The maximum zone-centre phonon frequency without LO shift, elastic constant C44 and Young's modulus below were calculated for 13 crystals of space group Pm-3m with PET-OMat-S, using UPET 0.3.1.

```
crystal	max. phonon at Γ, no LO shift (cm⁻¹)	C44 (GPa)	Young's modulus (GPa)
CdSn3O4	174	27.62	84
Mg3PbS4	250	33.66	100
MgIr3N	262	72.31	213
In4C3N	465	77.47	190
Cu3SbTe4	204	10.34	56
RhRu3N	357	128.76	372
SrB6	1187	76.81	274
Mg3NCl3	337	50.84	122
Hf3VN4	529	110.54	366
GaFe3N	582	104.92	273
HfTa3C4	631	150.85	457
TiTa3Si4	373	12.13	115
ZnRu3N	343	103.07	303
```

SrB6 tops the table in maximum zone-centre phonon frequency without LO shift with 1187 cm⁻¹, while CdSn3O4 is at the bottom with 174 cm⁻¹. In most cases, a crystal with a higher Young's modulus also has a higher maximum zone-centre phonon frequency without LO shift. One exception is RhRu3N compared with GaFe3N: a higher Young's modulus (372 GPa against 273 GPa), but a lower maximum zone-centre phonon frequency without LO shift (357 cm⁻¹ against 582 cm⁻¹). A further exception: with 213 GPa against 115 GPa, MgIr3N has a higher Young's modulus than TiTa3Si4, yet a lower maximum zone-centre phonon frequency without LO shift (262 cm⁻¹ against 373 cm⁻¹). SrB6 (274 GPa) and GaFe3N (273 GPa) hardly differ in Young's modulus, but their maximum zone-centre phonon frequency without LO shift is 1187 cm⁻¹ and 582 cm⁻¹.